Data on crystals of space group C2/m: mean nearest-neighbour distance and minimum direct gap

For 14 crystals of space group C2/m, the mean nearest-neighbour distance and minimum direct gap given here were obtained from r2SCAN calculations carried out with VASP. The mean atomic mass needs no calculation of the crystal and is obtained from the formula alone.

```
crystal     mean nearest-neighbour distance (Å)  minimum direct gap (eV)  mean atomic mass (u)
Y2Si2O7                                  1.7414                      5.4                  31.5
YSc2AlN4                                 2.1977                      1.7                  32.7
Ga4GeO8                                  1.8551                      3.0                  36.9
Y5Al3N8                                  2.0997                      1.5                  39.8
NbCuO3                                   1.8424                      1.3                  40.9
TaAlO4                                   1.8638                      4.9                  45.3
Cd2HgC3N6                                1.5225                      1.8                  45.5
ZrTiSn2S8                                2.5002                      0.5                  52.7
Cd2Sn3O8                                 2.0875                      1.8                  54.5
HfMoN2O2                                 1.9100                      1.3                  55.7
ZrPt2SnS8                                2.4350                      1.1                  71.4
Cd8Se5S3                                 2.7765                      0.2                  86.9
NaAu3S2                                  2.4124                      1.5                 113.0
Pb6Te3Se2S                               3.1084                      0.9                 151.3
```

The minimum direct gap ranges from 0.2 eV for Cd8Se5S3 up to 5.4 eV for Y2Si2O7. There is a general tendency for the mean nearest-neighbour distance to be smaller in crystals whose minimum direct gap is larger. This is not without exceptions. Cd2Sn3O8, whose minimum direct gap of 1.8 eV is larger than that of NbCuO3 (1.3 eV), has a mean nearest-neighbour distance of 2.0875 Å, which is larger than the 1.8424 Å of NbCuO3. A mean minimum direct gap of 3.0 eV is found for the 6 crystals that contain oxygen, against 1.1 eV for all other entries.